# Crystals that contain selenium: formation energy, Young's modulus and transverse speed of sound

Below you'll find formation energy, Young's modulus and transverse speed of sound of 11 crystals that contain selenium, as calculated with LDA in CP2K. The column for mean atomic mass doesn't depend on the calculations at all, only on the formula.

| crystal | formation energy (eV/atom) | mean atomic mass (u) | Young's modulus (GPa) | transverse speed of sound (km/s) |
|---|---|---|---|---|
| GeSnTeSe (Pmm2) | −0.17 | 99.5 | 47.61 | 1.7 |
| Hg4TeSe3 (P3m1) | −0.17 | 145.9 | 38.36 | 1.3 |
| Cd2TeSe (P3m1) | −0.43 | 107.8 | 40.71 | 1.6 |
| Cd3SeS2 (I-4m2) | −0.62 | 80.1 | 48.18 | 1.8 |
| In4SeS3 (Pm-3m) | −0.53 | 79.3 | 48.14 | 1.7 |
| Ge2SnTe2Se (P3m1) | −0.15 | 99.7 | 71.54 | 2.1 |
| ZnCd2HgSe4 (Cm) | −0.47 | 100.8 | 48.54 | 1.7 |
| GeSnSeS (P3m1) | −0.28 | 75.6 | 42.19 | 1.8 |
| MnSe (NiAs type) | −0.40 | 67.0 | 98.65 | 2.5 |
| ScBSe3 (I-4m2) | −0.72 | 58.5 | 115.23 | 3.0 |
| Ge2TeSe (P4/mmm) | −0.10 | 88.0 | 118.67 | 2.8 |

The highest transverse speed of sound in the table belongs to ScBSe3 at 3.0 km/s, and the lowest to Hg4TeSe3 at 1.3 km/s. In general, a higher Young's modulus comes with a higher transverse speed of sound in this table. ZnCd2HgSe4 goes against this: its Young's modulus is higher than that of GeSnSeS (48.54 GPa against 42.19 GPa), yet its transverse speed of sound is lower, 1.7 km/s against 1.8 km/s.